The table holds 9 crystals that contain tellurium. It lists their band gaps. GPAW 26.7.0 was used to compute these with LDA. The crystal structures were relaxed beforehand with r2SCAN. The column for mean atomic mass needs no calculation. It follows directly from the formula.

| crystal | mean atomic mass (u) | band gap (eV) |
|---|---|---|
| Pb2Sb2Te3S2 (Cm) | 122.76 | 0.3 |
| GeSnTe2 (P4/mmm) | 111.63 | 0.0 |
| Pb6Te5Se (P-3m1) | 163.35 | 0.6 |
| MgSn2TeO6 (Fm-3m) | 48.53 | 2.1 |
| Sr2TeS (R-3m) | 83.72 | 1.6 |
| Mg2ZnHgTe3S (Cm) | 91.18 | 0.8 |
| TlAgTe (Cmcm) | 146.62 | 0.2 |
| SiTe2 (I-42d) | 94.43 | 1.1 |
| Hg2TeS (P4/mmm) | 140.21 | 0.0 |

Crystals with a higher mean atomic mass mostly have a smaller band gap. This is a tendency, not a strict rule. An exception: Pb6Te5Se has a mean atomic mass of 163.35 u, above the 111.63 u of GeSnTe2. Its band gap, 0.6 eV, is larger than the 0.0 eV of GeSnTe2.